**Degree of spin polarisation near the Fermi level, maximum atomic spin moment and density of states near the Fermi level across a set of crystals that contain germanium**

None of the values in this table are measured. The degree of spin polarisation near the Fermi level, maximum atomic spin moment and density of states near the Fermi level of these 9 crystals that contain germanium come from PBEsol calculations carried out in VASP. The structures used here had already been relaxed with another method, PBE. The mean atomic mass in the table is not a calculated result. It follows directly from the chemical formula.

| crystal | structure | degree of spin polarisation (%) | max. spin moment of an atom (μB) | mean atomic mass (u) | DOS within 0.2 eV of the Fermi level (states/eV per atom) |
|---|---|---|---|---|---|
| Ti3Co3SiGe2 | P-6 | 1.83 | 0.0 | 54.86 | 0.82 |
| Sc2V2SiGe | P4mm | 3.14 | 0.2 | 48.75 | 0.97 |
| FeGe | P2_13 | 72.90 | 1.2 | 64.24 | 0.88 |
| FeGe | NiAs type | 25.54 | 1.7 | 64.24 | 0.56 |
| Mn3CrGe4 | R3 | 21.57 | 2.0 | 63.42 | 0.75 |
| Mn3FeGe4 | R3 | 51.49 | 2.1 | 63.90 | 0.55 |
| Fe3Ge | P6_3/mmc | 30.82 | 2.2 | 60.04 | 0.68 |
| Mn3Ni3GeP2 | P-6 | 65.69 | 2.6 | 52.83 | 0.60 |
| FeCu2GeS4 | I-42m | 63.55 | 3.1 | 47.98 | 0.32 |

In most cases, going to a crystal with a larger maximum atomic spin moment brings a lower density of states near the Fermi level. Fe3Ge and FeGe (NiAs type) run against this: Fe3Ge has the larger maximum atomic spin moment (2.2 μB against 1.7 μB), yet its density of states near the Fermi level is higher (0.68 states/eV per atom against 0.56 states/eV per atom). Another pair that goes against the trend is Mn3Ni3GeP2 and Mn3FeGe4. The maximum atomic spin moment of Mn3Ni3GeP2 is larger, 2.6 μB versus 2.1 μB, but its density of states near the Fermi level of 0.60 states/eV per atom is higher than the 0.55 states/eV per atom of Mn3FeGe4. Among the crystals that contain iron, of which there are 5, the density of states near the Fermi level averages 0.60 states/eV per atom. The rest of the table averages 0.78 states/eV per atom. The density of states near the Fermi level runs from 0.32 states/eV per atom for FeCu2GeS4 up to 0.97 states/eV per atom for Sc2V2SiGe.